### Table of formation energy, volume per atom and maximum atomic spin moment for crystals of space group Cmcm that contain silicon

For 16 crystals of space group Cmcm that contain silicon, the table gives the formation energy, volume per atom and maximum atomic spin moment as calculated with PBE using VASP 6.6.1.

```
crystal	formation energy (eV/atom)	volume per atom (Å³)	max. spin moment of an atom (μB)
Cr2W3Si3	-0.007	13.7	0.00
Ni3SiC	-0.017	10.2	0.00
VMnSi3	-0.028	13.7	2.38
Mn5Fe5Si2C2	-0.161	10.3	2.29
V2CuSi4	-0.313	13.0	0.00
La2Mn3Si4Ge2	-0.402	18.7	2.39
HfVNiSi4	-0.490	14.2	0.25
YFe2SiC	-0.538	13.2	0.70
ZrHfMnSi4	-0.595	16.0	2.00
ZrHfNiSi4	-0.639	15.7	0.00
Y3Fe2Si3	-0.678	18.3	0.00
Zr2NiSi4	-0.678	15.9	0.00
Sc3Co2Si3	-0.833	15.7	0.00
Sc3Ni2Si2Ge	-0.877	16.0	0.00
Sc3Ni2Si3	-0.878	15.8	0.00
CePtSi2	-0.989	18.9	0.35
```

A higher formation energy mostly goes with a smaller volume per atom. La2Mn3Si4Ge2 runs against this: its formation energy is higher than that of Sc3Co2Si3 (-0.402 eV/atom against -0.833 eV/atom), yet its volume per atom is larger (18.7 Å³ against 15.7 Å³).

Crystals that contain carbon, 3 in number, average 11.2 Å³ in volume per atom. The remaining ones average 15.8 Å³. The volume per atom ranges from 10.2 Å³ for Ni3SiC to 18.9 Å³ for CePtSi2.

Such calculations leave open whether all of these crystals can be made. Several are known only on paper.